Worked example: minimum direct gaps of crystals of space group I4/mmm

Consider the following 15 crystals of space group I4/mmm. Their minimum direct gaps were calculated using FLEUR at the LDA level, and the results are given in the table. The crystal structures had been relaxed beforehand with PBE. The mean atomic mass column is obtained from the formula alone, not from the computed results.

\begin{tabular}{lrr}
\hline
crystal & mean atomic mass (u) & minimum direct gap (eV) \\
\hline
Ba2HfO4 & 73.88 & 3.493 \\
Sc3Ga2N5 & 34.43 & 0.358 \\
BaO2 & 56.44 & 2.099 \\
Sc2AlN3 & 26.49 & 0.310 \\
BaCu2Se2 & 84.47 & 0.397 \\
Ba2SnO4 & 65.34 & 2.745 \\
Sr4P2O & 61.20 & 1.176 \\
Ba2PbO4 & 77.98 & 1.567 \\
Sc3Al2N5 & 25.89 & 0.232 \\
CaO2 & 24.03 & 2.742 \\
SrO2 & 39.87 & 2.789 \\
Ba2ZrO4 & 61.41 & 3.122 \\
CaPb2Cl6 & 74.13 & 2.377 \\
Ba2TiO4 & 55.22 & 1.889 \\
CdPb2Cl6 & 82.17 & 2.183 \\
\hline
\end{tabular}

Knowing the mean atomic mass of a crystal in this table tells us little about its minimum direct gap. Looking down the minimum direct gap column, the values run from 0.232 eV for Sc3Al2N5 up to 3.493 eV for Ba2HfO4. Where only one element changes, moving down its group, the minimum direct gap increases each time: Ba2TiO4 1.889 eV, Ba2ZrO4 3.122 eV, Ba2HfO4 3.493 eV.